Worked example: the density of states near the Fermi level, outward shift of the neighbours, maximum shift of a host atom and defect formation energy of point defects in crystals that contain aluminium

The following table gives calculated values for the density of states near the Fermi level, outward shift of the neighbours, maximum shift of a host atom and defect formation energy of 14 point defects in crystals that contain aluminium. The calculations were carried out in VASP 6.6.1 with PBE.

| crystal | crystal structure | defect | DOS within 0.4 eV of the Fermi level (states/eV per atom) | mean outward shift of neighbours (Å) | max. shift of a host atom (Å) | defect formation energy (eV) |
|---|---|---|---|---|---|---|
| Al2Cd | I4/mmm | Al-on-Cd antisite, cell of 27 atoms | 0.40 | −0.038 | 0.05 | −0.31 |
| Al5AuW2 | P4/mmm | Au vacancy, cell of 31 atoms | 0.31 | −0.075 | 0.13 | 0.92 |
| Lu2Al3Fe | R-3m | Al vacancy, cell of 23 atoms | 0.82 | 0.002 | 0.13 | 2.22 |
| Al4CuRh | I422 | Al vacancy, cell of 23 atoms | 0.42 | −0.017 | 0.19 | 1.56 |
| AlCuRu | Fmmm | Cu vacancy, cell of 23 atoms | 0.66 | −0.083 | 0.16 | 0.58 |
| Al2NiAgRu | I4mm | Al-on-Ru antisite, cell of 25 atoms | 0.41 | 0.067 | 0.14 | −0.31 |
| Al2NiCu | P4/mmm | Ni-on-Al antisite, cell of 32 atoms | 0.32 | −0.019 | 0.16 | 0.34 |
| CaAl2GeC | P3m1 | Al vacancy (4-fold site), cell of 29 atoms | 0.17 | 0.289 | 0.42 | 0.66 |
| Al2NiRu | P4/mmm | Ru-on-Ni antisite, cell of 32 atoms | 0.42 | 0.007 | 0.08 | 0.21 |
| TaAl6Cu2Mo2 | Cm | Al vacancy (next to 6 Al, 2 Cu, 3 Mo and 1 Ta), cell of 32 atoms | 0.51 | −0.059 | 0.43 | 2.20 |
| Al10CuPt4 | I4/mmm | Al vacancy (site 2 of 3), cell of 29 atoms | 0.40 | 0.029 | 0.06 | 2.36 |
| ZrHfAl4C5 | R3m | Al vacancy (site 2 of 4), cell of 32 atoms | 0.27 | 0.038 | 0.14 | 6.08 |
| Al2GaAs2N | Imm2 | Al-on-Ga antisite, cell of 30 atoms | 0.04 | −0.113 | 0.13 | −0.87 |
| AlGaIn2Sb4 | P3m1 | Sb-on-Ga antisite, cell of 32 atoms | 0.14 | 0.223 | 0.25 | 1.28 |

The density of states near the Fermi level ranges from 0.04 states/eV per atom for the Al-on-Ga antisite in Al2GaAs2N to 0.82 states/eV per atom for the Al vacancy in Lu2Al3Fe. For the crystals listed, outward shift of the neighbours and density of states near the Fermi level appear to be unrelated. The defect energies below are for neutral defects, with atoms exchanged with the pure elements.